**Data on crystals that contain antimony: density and elastic constant C12**

Listed here are 10 crystals that contain antimony together with their density and elastic constant C12, which were computed with PET-OMat-S using UPET 0.3.1.

```
crystal            density (g/cm³)  C12 (GPa)
MnFeSb (P-62m)                 8.2       98.0
MgSb2C2 (P-3m1)                5.1       52.6
AlIn2SbN2 (P3m1)               6.0       70.0
InCuAuSb (P3m1)                9.7       71.7
AlSbP2 (R3m)                   3.3       34.9
YMn2Sb2 (P-3m1)                6.0       34.9
Ca2Pb3Sb3 (P-4m2)              7.5       44.4
Si3Sb4 (P31c)                  4.5       25.4
BaPd2Sb2 (P4/mmm)              7.6       37.0
InNi2Sb (P4/mmm)               9.0      100.9
```

There is a general tendency for the density to be higher in crystals whose elastic constant C12 is higher. The tendency does not hold for every pair. AlIn2SbN2 has the higher elastic constant C12 (70.0 GPa against 37.0 GPa for BaPd2Sb2), yet its density of 6.0 g/cm³ is lower than that of BaPd2Sb2, at 7.6 g/cm³.